## Surface energy and density of states near the Fermi level of films with (100) faces

The table below gives the surface energy and density of states near the Fermi level of 10 films with (100) faces. All values were obtained from LDA calculations carried out in Quantum ESPRESSO.

| crystal | crystal structure | film | surface energy (J/m²) | DOS within 0.2 eV of the Fermi level (states/eV per atom) |
|---|---|---|---|---|
| Ni5Pd2(100) | C2/m | 8.3 Å | 2.48 | 1.75 |
| VO2(100) | rutile | 4.5 Å | 1.22 | 0.95 |
| CrCoAs(100) | P4/nmm | 7.0 Å | 2.13 | 0.94 |
| Ni3Mo(100) | Pmmn | 8.3 Å | 2.77 | 0.86 |
| NiSi(100) | Pnma | 5.0 Å | 2.53 | 0.70 |
| AlNi2Bi(100) | Pmn2_1 | 5.9 Å | 1.34 | 0.62 |
| NbWO4(100) | Cmmm | 3.5 Å | 1.71 | 0.57 |
| TiTaSi4(100) | Pmma | 5.3 Å | 1.85 | 0.41 |
| Zr6CN5(100) | C2/m | 14.5 Å | 2.95 | 0.38 |
| Ta5VC6(100) | C2/m | 13.2 Å | 1.72 | 0.32 |

Values of the surface energy range from 1.22 J/m² for VO2(100) to 2.95 J/m² for Zr6CN5(100). Within this set, the surface energy does not vary with the density of states near the Fermi level in any systematic way. VO2(100) and CrCoAs(100) are almost indistinguishable in density of states near the Fermi level (0.95 states/eV per atom against 0.94 states/eV per atom), yet their surface energy differs substantially, being 1.22 J/m² for VO2(100) and 2.13 J/m² for CrCoAs(100).